# Transverse speed of sound and Young's modulus of crystals of four elements: calculated values

We calculated the transverse speed of sound and Young's modulus of 9 crystals of four elements with PET-OMat-S, using UPET 0.3.1, and collected the results in the table below.

| crystal | transverse speed of sound (km/s) | Young's modulus (GPa) |
|---|---|---|
| Hg2SnTe2Se (P-3m1) | 1.1 | 29.8 |
| BaCaLi2As2 (P-3m1) | 2.7 | 70.9 |
| MgCd3HgS5 (R3m) | 1.9 | 47.4 |
| NbAlCoNi (P4mm) | 3.3 | 216.3 |
| Rb2Pt3Se2S2 (Cmmm) | 0.9 | 14.6 |
| KSbSO2 (P4mm) | 2.8 | 77.7 |
| Al5AgWMo (P4/mmm) | 3.5 | 216.6 |
| MgGaB2C2 (Pmm2) | 4.0 | 146.0 |
| ScNbMnCo (P4mm) | 2.9 | 157.3 |

The calculations placed Al5AgWMo at the top of the range in Young's modulus, with 216.6 GPa, and Rb2Pt3Se2S2 at the bottom, with 14.6 GPa. The data showed a general tendency for the transverse speed of sound to be higher where the Young's modulus was higher. The comparison of NbAlCoNi with MgGaB2C2 ran counter to this: a Young's modulus of 216.3 GPa against 146.0 GPa came with a transverse speed of sound of 3.3 km/s against 4.0 km/s, so the transverse speed of sound of NbAlCoNi was lower. For the 3 crystals that contain sulfur, the mean Young's modulus came to 46.6 GPa. For the remaining crystals it came to 139.5 GPa. These results did not indicate whether all listed crystals are accessible in practice, and some of them have been described only on paper.